### Phosphorus vacancies in crystals that contain phosphorus: outward shift of the neighbours and maximum shift of a host atom

This table gives 6 phosphorus vacancies in crystals that contain phosphorus with their outward shift of the neighbours and maximum shift of a host atom, calculated in GPAW with PBE.

| crystal | crystal structure | defect | mean outward shift of neighbours (Å) | max. shift of a host atom (Å) |
|---|---|---|---|---|
| AlGa3P4 | P3m1 | P vacancy (site 3 of 4), cell of 31 atoms | -0.128 | 0.18 |
| Ta2Nb4AsP5 | Cm | P vacancy (site 4 of 5), cell of 35 atoms | 0.008 | 0.06 |
| Al2AsP | P3m1 | P vacancy, cell of 35 atoms | -0.197 | 0.54 |
| CaAgP | P-62m | P vacancy (next to 6 Ag and 3 Ca), cell of 26 atoms | -0.066 | 0.10 |
| Li2ZnCdP2 | R3m | P vacancy (next to 1 Cd, 4 Li and 3 Zn), cell of 23 atoms | -0.073 | 0.36 |
| NbP | I4_1md | P vacancy, cell of 35 atoms | 0.011 | 0.05 |

The largest outward shift of the neighbours belongs to the P vacancy in NbP (0.011 Å), the smallest outward shift of the neighbours to the P vacancy in Al2AsP (-0.197 Å). A larger maximum shift of a host atom generally goes with a smaller outward shift of the neighbours here, though not in every case. The P vacancy in Li2ZnCdP2 and the P vacancy in AlGa3P4 go against this: the P vacancy in Li2ZnCdP2 has the larger maximum shift of a host atom (0.36 Å against 0.18 Å) but the larger outward shift of the neighbours (-0.073 Å against -0.128 Å).